The table below gives the work function and density of states near the Fermi level of 7 films with (110) faces, calculated with r2SCAN in GPAW 26.7.0. Note on method: the structures were relaxed with LDA ahead of, and independently of, the calculations reported here.

\begin{tabular}{lrrrr}
\hline
crystal & crystal structure & film & work function (eV) & DOS within 0.2 eV of the Fermi level (states/eV per atom) \\
\hline
Hf7Ta2C9(110) & – & 14 Å, Ta at the surface & 4.36 & 0.291 \\
AlCo(110) & CsCl type & 9.9 Å & 4.92 & 0.502 \\
Al5Co2(110) & C2/m & 10.4 Å & 4.39 & 0.541 \\
TaC(110) & zinc blende & 10.1 Å & 3.99 & 0.345 \\
TiAu4(110) & I4/m & 13.6 Å & 5.01 & 0.465 \\
InIrBi(110) & half-Heusler & 11.4 Å & 4.40 & 0.502 \\
WMo4(110) & I4/m & 14.8 Å & 3.83 & 0.681 \\
\hline
\end{tabular}

Within this set, knowing the work function of a crystal says little about its density of states near the Fermi level. Comparing Hf7Ta2C9(110) with InIrBi(110) shows that similar work functions (4.36 eV, 4.40 eV) can coexist with quite different densities of states near the Fermi level (0.291 states/eV per atom, 0.502 states/eV per atom).